Calculations with PBEsol in the unnamed code give the Young's modulus and formation energy listed below for 12 crystals of space group P4/mmm.

```
crystal,Young's modulus (GPa),formation energy (eV/atom)
NaSbTe2,43,-0.34
BaSrAsCl,54,-1.68
CaSn3SeS3,80,-0.88
Ti2GeSnO6,227,-2.17
Al5Ni2PtRu2,233,-0.72
NbGaCo2,239,-0.26
Al4GaIr5,253,-0.82
NaLaTi2O6,255,-3.13
Ca2VMnO6,271,-2.60
Lu5Y2GaN8,322,-1.62
Nb4CN3,432,-1.04
TaAlC2,440,-0.15
```

In this set of crystals, the formation energy does not follow the Young's modulus in any recognizable way. Although the Young's modulus of Al4GaIr5 (253 GPa) is close to that of NaLaTi2O6 (255 GPa), their formation energy differs clearly: -0.82 eV/atom against -3.13 eV/atom. The highest Young's modulus in the table belongs to TaAlC2, at 440 GPa, and the lowest to NaSbTe2, at 43 GPa.